For this report I calculated the ionisation energy, band gap and electron affinity of 14 films with (11-20) faces, using HSE06 in VASP 6.6.1, and the results are gathered in the table below. The geometries come from an earlier relaxation with PBEsol.

<table>
<tr><th>crystal</th><th>crystal structure</th><th>film</th><th>ionisation energy (eV)</th><th>band gap (eV)</th><th>electron affinity (eV)</th></tr>
<tr><td>In2SbAs(11-20)</td><td>R3m</td><td>4.4 Å</td><td>5.3</td><td>1.94</td><td>3.4</td></tr>
<tr><td>KLuF4(11-20)</td><td>R-3m</td><td>3.9 Å</td><td>9.6</td><td>8.37</td><td>1.2</td></tr>
<tr><td>Si(11-20)</td><td>P6_3/mmc</td><td>5.7 Å, H-capped</td><td>5.7</td><td>2.95</td><td>2.7</td></tr>
<tr><td>Al2AsP(11-20)</td><td>P3m1</td><td>5.9 Å</td><td>6.0</td><td>1.76</td><td>4.3</td></tr>
<tr><td>Cd2PCl(11-20)</td><td>P3m1</td><td>8.6 Å</td><td>5.7</td><td>1.70</td><td>4.0</td></tr>
<tr><td>AlBN2(11-20)</td><td>P3m1</td><td>8.6 Å</td><td>5.9</td><td>3.84</td><td>2.1</td></tr>
<tr><td>Mg2ZnCdO4(11-20)</td><td>P3m1</td><td>6.6 Å</td><td>6.7</td><td>3.20</td><td>3.5</td></tr>
<tr><td>Al2GaSb3(11-20)</td><td>P3m1</td><td>4.4 Å</td><td>5.5</td><td>1.95</td><td>3.5</td></tr>
<tr><td>AlInP2(11-20)</td><td>P3m1</td><td>4.0 Å</td><td>6.2</td><td>2.83</td><td>3.4</td></tr>
<tr><td>AlGaPN(11-20)</td><td>P3m1</td><td>5.3 Å</td><td>6.0</td><td>2.00</td><td>4.0</td></tr>
<tr><td>Ge2Pb3Te5(11-20)</td><td>–</td><td>11 Å, Ge at the surface</td><td>4.8</td><td>0.37</td><td>4.4</td></tr>
<tr><td>LiSbTe2(11-20)</td><td>R-3m</td><td>4.3 Å</td><td>4.9</td><td>1.67</td><td>3.3</td></tr>
<tr><td>Na6BiSb(11-20)</td><td>P-6m2</td><td>10.7 Å</td><td>3.7</td><td>0.75</td><td>2.9</td></tr>
<tr><td>GaAlAs2(11-20)</td><td>P3m1</td><td>6.0 Å</td><td>5.8</td><td>1.48</td><td>4.3</td></tr>
</table>

On the whole, crystals with a higher ionisation energy also have a larger band gap, although the pattern is not perfect. Al2AsP(11-20) and Si(11-20) are a case where the tendency fails, since Al2AsP(11-20) has the higher ionisation energy (6.0 eV compared with 5.7 eV) but a band gap that is smaller (1.76 eV compared with 2.95 eV). Another case that does not fit is GaAlAs2(11-20) against In2SbAs(11-20). Although GaAlAs2(11-20) has the higher ionisation energy, at 5.8 eV rather than 5.3 eV, its band gap of 1.48 eV is smaller than the 1.94 eV calculated for In2SbAs(11-20).